Computed Fermi velocity and density of states near the Fermi level of crystals that contain silicon

Below you will find Fermi velocity and density of states near the Fermi level of 10 crystals that contain silicon. The numbers come from r2SCAN+rVV10 calculations run in VASP. Before these calculations, the structures were relaxed with a different method, rev-vdW-DF2. Keep in mind that the mean atomic mass is taken from the formula rather than calculated.

| crystal | structure | mean Fermi velocity (×10⁵ m/s) | DOS within 0.2 eV of the Fermi level (states/eV per atom) | mean atomic mass (u) |
|---|---|---|---|---|
| ZnSiN2 | P-6m2 | 3.5 | 0.37 | 30 |
| SiPb2C | P-6m2 | 4.1 | 0.68 | 114 |
| SiSbBr | P3m1 | 4.6 | 0.28 | 77 |
| SiSbI | P3m1 | 5.8 | 0.41 | 92 |
| BaSiN2 | P-6m2 | 6.2 | 0.39 | 48 |
| SiGe2C | P3m1 | 6.8 | 0.37 | 46 |
| InNiSi | I4mm | 8.2 | 0.51 | 67 |
| SiSnPbC | Pmm2 | 9.5 | 0.25 | 92 |
| InAuSi | I4mm | 10.2 | 0.43 | 113 |
| InAgSi | I4mm | 10.7 | 0.40 | 84 |

The Fermi velocity is highest for InAgSi, at 10.7 ×10⁵ m/s, and lowest for ZnSiN2, at 3.5 ×10⁵ m/s. Knowing the mean atomic mass of a crystal here tells you little about its Fermi velocity. Averaged over the 3 crystals that contain indium, the Fermi velocity is 9.7 ×10⁵ m/s. The others average 5.8 ×10⁵ m/s. For SiPb2C and InAuSi the mean atomic mass is almost equal (114 u vs. 113 u), whereas the Fermi velocity is clearly different (4.1 ×10⁵ m/s vs. 10.2 ×10⁵ m/s).